I calculated the volume per atom, formation energy and density of 12 crystals of space group Cm with PBEsol, using GPAW, and put the results in the table below. I didn't compute the mean atomic mass. It is simply worked out from the formula. Keep in mind that these calculations say nothing about whether every crystal here can be made. Some are only hypothetical.

```
crystal     volume per atom (Å³)  formation energy (eV/atom)  mean atomic mass (u)  density (g/cm³)
Ge3SnTe4                   27.23                      -0.143                   106              6.5
Mg4IBr7                    26.80                      -1.555                    65              4.0
Si5Ge7                     21.66                       0.027                    54              4.1
Si10GeSn                   21.34                       0.052                    39              3.1
Si2Ge                      20.98                       0.016                    43              3.4
Si4GeSn2C                  20.68                       0.281                    54              4.4
Li2AlGa2Sn                 19.23                      -0.198                    50              4.3
Hf3Si4Ge7                  18.54                      -0.047                    83              7.4
KPTeH2O3                   16.27                      -1.407                    31              3.2
Si3Ge3C2                   15.67                       0.352                    41              4.3
Mo3Si3C5                   10.19                       0.355                    39              6.4
ScAl3B2N6                  10.13                      -0.987                    19              3.2
```

I see a tendency for a higher density to come with a higher mean atomic mass, with a few entries that don't follow it. It doesn't hold for every pair. For Mo3Si3C5 I get a density of 6.4 g/cm³ and a mean atomic mass of 39 u, for Mg4IBr7 a density of 4.0 g/cm³ and a mean atomic mass of 65 u, so Mo3Si3C5 has the higher density but its mean atomic mass is lower. Although its atoms are heavier, Mg4IBr7 is the less dense of the two because they take up more room: 26.80 Å³ per atom against 10.19 Å³ for Mo3Si3C5. I get the highest density for Hf3Si4Ge7, 7.4 g/cm³, and the lowest density for Si10GeSn, 3.1 g/cm³.